None of the values in this table are measured. The volume per atom and density of these 17 crystals that contain yttrium come from CHGNet 0.3.0 calculations carried out in the chgnet package. One column is not a result of the calculations at all: the mean atomic mass is given by the formula.

```json
[
  {"crystal": "YPtBi", "structure": "half-Heusler", "volume per atom (Å³)": 25.78, "mean atomic mass (u)": 164, "density (g/cm³)": 10.6},
  {"crystal": "YBi", "structure": "rock salt", "volume per atom (Å³)": 31.98, "mean atomic mass (u)": 149, "density (g/cm³)": 7.7},
  {"crystal": "La2LuYO6", "structure": "P3m1", "volume per atom (Å³)": 14.92, "mean atomic mass (u)": 64, "density (g/cm³)": 7.1},
  {"crystal": "Y3ReB7", "structure": "Cmcm", "volume per atom (Å³)": 11.90, "mean atomic mass (u)": 48, "density (g/cm³)": 6.7},
  {"crystal": "YZnIn", "structure": "Imma", "volume per atom (Å³)": 22.44, "mean atomic mass (u)": 90, "density (g/cm³)": 6.6},
  {"crystal": "Y3InN4", "structure": "Cmmm", "volume per atom (Å³)": 14.50, "mean atomic mass (u)": 55, "density (g/cm³)": 6.3},
  {"crystal": "YCu", "structure": "CsCl type", "volume per atom (Å³)": 20.84, "mean atomic mass (u)": 76, "density (g/cm³)": 6.1},
  {"crystal": "La2YAlO6", "structure": "P4/mmm", "volume per atom (Å³)": 13.70, "mean atomic mass (u)": 49, "density (g/cm³)": 5.9},
  {"crystal": "Y3Ru", "structure": "Pnma", "volume per atom (Å³)": 26.89, "mean atomic mass (u)": 92, "density (g/cm³)": 5.7},
  {"crystal": "YAs", "structure": "rock salt", "volume per atom (Å³)": 24.75, "mean atomic mass (u)": 82, "density (g/cm³)": 5.5},
  {"crystal": "YAl2InAs4", "structure": "P4/mmm", "volume per atom (Å³)": 22.07, "mean atomic mass (u)": 70, "density (g/cm³)": 5.2},
  {"crystal": "YB2", "structure": "P6/mmm", "volume per atom (Å³)": 12.17, "mean atomic mass (u)": 37, "density (g/cm³)": 5.0},
  {"crystal": "Y2AlInN4", "structure": "P3m1", "volume per atom (Å³)": 16.00, "mean atomic mass (u)": 47, "density (g/cm³)": 4.9},
  {"crystal": "YSc2Al2N5", "structure": "R3m", "volume per atom (Å³)": 10.96, "mean atomic mass (u)": 30, "density (g/cm³)": 4.6},
  {"crystal": "Na3Y3Se5S", "structure": "Cm", "volume per atom (Å³)": 25.64, "mean atomic mass (u)": 64, "density (g/cm³)": 4.1},
  {"crystal": "Y2O3", "structure": "P-42_1c", "volume per atom (Å³)": 18.64, "mean atomic mass (u)": 45, "density (g/cm³)": 4.0},
  {"crystal": "LaYAl2S6", "structure": "R32", "volume per atom (Å³)": 20.23, "mean atomic mass (u)": 47, "density (g/cm³)": 3.9}
]
```

The highest density in the table belongs to YPtBi, at 10.6 g/cm³, and the lowest to LaYAl2S6, at 3.9 g/cm³. As a rule, the crystals with a higher mean atomic mass also have a higher density, though the rule is not strict.

The tendency does not hold everywhere. Take YAs and Y3ReB7: YAs has the higher mean atomic mass, 82 u against 48 u, but its density of 5.5 g/cm³ is lower than the 6.7 g/cm³ of Y3ReB7. For YAs the atoms are heavier than for Y3ReB7, but they also take up more room, 24.75 Å³ per atom against 11.90 Å³. Because density is mean atomic mass over volume per atom, the larger volume explains why YAs is the less dense of the two. These results do not tell us whether each crystal can be made. Some of them exist only as calculations.